### Calculated densities for crystals of three elements

Using rev-vdW-DF2 in VASP, we calculated the densities of 6 crystals of three elements, which the table below summarizes. The mean atomic mass follows from the formula alone and does not depend on the calculations.

```
crystal            density (g/cm³)  mean atomic mass (u)
Nb2PtRu (P4/mmm)              12.5                120.49
Hg2WO4 (C2/c)                  9.3                 92.72
W2Se3S (Pmm2)                  8.8                106.11
CaZrCo10 (P6/mmm)              7.7                 60.05
TiSnS4 (P-3m1)                 3.9                 49.14
VMnS3 (C2/m)                   3.6                 40.41
```

Crystals with a higher density tend to have a higher mean atomic mass as well. The trend does not hold for Hg2WO4 and W2Se3S. Although the density of Hg2WO4 is higher (9.3 g/cm³ compared with 8.8 g/cm³), its mean atomic mass is lower, at 92.72 u against 106.11 u. More room per atom makes W2Se3S the less dense of the two. With 20.0 Å³ per atom against 16.5 Å³ for Hg2WO4, it is less dense despite its heavier atoms.